The table below lists the band gap and mean nearest-neighbour distance of 10 crystals that contain chlorine, as calculated with rev-vdW-DF2 in Quantum ESPRESSO.

| crystal | structure | band gap (eV) | mean nearest-neighbour distance (Å) |
|---|---|---|---|
| PCl5 | P4/nmm | 0.987 | 2.083 |
| Ta4WN4Cl4 | P3m1 | 0.000 | 2.213 |
| HgCl2 | Cmc2_1 | 2.671 | 2.355 |
| ScAlCl6 | R3 | 3.655 | 2.363 |
| Ge2Sn2AsS2Cl | Pm | 0.347 | 2.500 |
| Sr3As4P2Cl4 | P3m1 | 0.000 | 2.562 |
| PdBrCl | R-3m | 0.000 | 2.587 |
| AuCl | I4/mmm | 0.000 | 2.655 |
| SnCl3 | P-31m | 0.000 | 2.660 |
| CdPbCl4 | P2/m | 3.236 | 2.717 |

A comparison of mean nearest-neighbour distance and band gap across the table reveals no clear trend.

It should be stated that calculations of this kind do not establish whether all of these crystals can be made, and some of them exist only on paper.